## Results for crystals that contain tellurium: band gaps

This table holds calculated band gaps for 17 crystals that contain tellurium. The calculations were done in the unnamed plane-wave code at the HSEsol level. Structural relaxation was done beforehand, with PBEsol. Mind that the mean atomic mass is not calculated here. It is fixed by the chemical formula.

| crystal | structure | band gap (eV) | mean atomic mass (u) |
|---|---|---|---|
| Fe4TeSO12 | Cmmm | 0.000 | 31.95 |
| Zn5TeSe4 | I-4m2 | 2.023 | 77.04 |
| ZnPbTe2 | R-3m | 0.000 | 131.94 |
| Cd2TeSe | P3m1 | 0.991 | 107.85 |
| KInTe2 | I4/mcm | 1.626 | 102.28 |
| Cd3HgTeS3 | Cm | 0.864 | 95.20 |
| Zn4Te2SeS | P2/m | 0.000 | 78.47 |
| Zn5HgTe3Se3 | P3m1 | 0.379 | 95.60 |
| Zn2TeSe | P2 | 1.340 | 84.33 |
| ZnCd2Te3 | Cm | 1.619 | 112.17 |
| InGeSbTe4 | I-4m2 | 0.000 | 117.09 |
| Co2NiTe4 | spinel | 0.000 | 98.14 |
| Tl4TeC2S | R3m | 0.000 | 125.15 |
| Zn6TeSe3S2 | P2 | 1.448 | 68.41 |
| KAlTe2 | I4/mcm | 2.367 | 80.32 |
| Cd6Te3SeS2 | P31m | 0.878 | 100.03 |
| InAgTeO | P3m1 | 0.000 | 91.57 |

Although Zn5TeSe4 and Zn4Te2SeS agree closely in mean atomic mass (77.04 u, 78.47 u), they differ clearly in band gap (2.023 eV, 0.000 eV). The band gap does not follow the mean atomic mass in any clear way here.